Calculated maximum lasting d-shell moment and maximum instantaneous d-shell moment of crystals that contain selenium

For 6 crystals that contain selenium, the maximum lasting d-shell moment and maximum instantaneous d-shell moment were calculated with PBEsol+DMFT using w2dynamics 1.1.5 on the bands of Quantum ESPRESSO 7.5, and the results are given in the following table. These calculations were based on structures that had earlier been relaxed with HSE06. DMFT describes the paramagnet at 600 K.

| crystal | structure | max. lasting moment of a d shell (μB) | max. instantaneous moment of a d shell (μB) |
|---|---|---|---|
| Mn5HgSe2S4 | P3m1 | 4.82 | 4.84 |
| Li2TaNbSe6 | R3 | 0.04 | 1.68 |
| LiNbSe3 | R3c | 0.03 | 1.68 |
| RhSbSe | P2_13 | 0.01 | 1.15 |
| Rh3IrSb4Se4 | R3 | 0.04 | 1.15 |
| La2NiSe4 | I4/mmm | 0.55 | 1.08 |

No crystal in the table exceeded Mn5HgSe2S4 in maximum lasting d-shell moment (4.82 μB), and none fell below RhSbSe (0.01 μB). No clear relation between the maximum instantaneous d-shell moment and the maximum lasting d-shell moment was apparent in this table.